## Defect formation energy and outward shift of the neighbours of point defects in crystals that contain zirconium

The following 8 point defects in crystals that contain zirconium are listed with their defect formation energy and outward shift of the neighbours, as calculated in SevenNet with SevenNet-l3i5+D3(BJ).

\begin{tabular}{lrrrr}
\hline
crystal & crystal structure & defect & defect formation energy (eV) & mean outward shift of neighbours (Å) \\
\hline
ZrHfSn2S8 & P3m1 & S vacancy (site 2 of 8), cell of 35 atoms & 1.636 & 0.02 \\
ZrTiSe2S2 & P3m1 & S vacancy (next to 3 Zr), −3\% biaxial strain in the (0001) plane, cell of 23 atoms & 3.091 & 0.06 \\
ZrHfSe3S & P3m1 & S vacancy, cell of 23 atoms & 3.497 & 0.13 \\
ZrTiN2O & Cc & N vacancy (site 1 of 2), cell of 29 atoms & 3.512 & 0.06 \\
Zr3Se4S2 & P-3m1 & Se-on-Zr antisite (next to 6 Se), cell of 36 atoms & 4.674 & -0.02 \\
ZrTiPb2O6 & Cm & O vacancy (next to 1 Ti and 1 Zr), cell of 29 atoms & 5.202 & 0.01 \\
Zr2Hf2Se7S & Pm & S-on-Hf antisite (next to 6 Se), cell of 24 atoms & 5.230 & -0.10 \\
ZrHf2GeO8 & I-42m & O vacancy (3-fold site), cell of 23 atoms & 6.425 & 0.00 \\
\hline
\end{tabular}

Outward shift of the neighbours ranges from -0.10 Å for the S-on-Hf antisite in Zr2Hf2Se7S to 0.13 Å for the S vacancy in ZrHfSe3S. Crystals with a larger outward shift of the neighbours mostly have a lower defect formation energy. Against the tendency: outward shift of the neighbours 0.13 Å for the S vacancy in ZrHfSe3S and 0.02 Å for the S vacancy in ZrHfSn2S8, defect formation energy 3.497 eV and 1.636 eV. The defect formation energy of the S vacancy in ZrHfSe3S is thus higher despite its larger outward shift of the neighbours. Defect energies are for neutral defects, with atoms exchanged with the pure elements.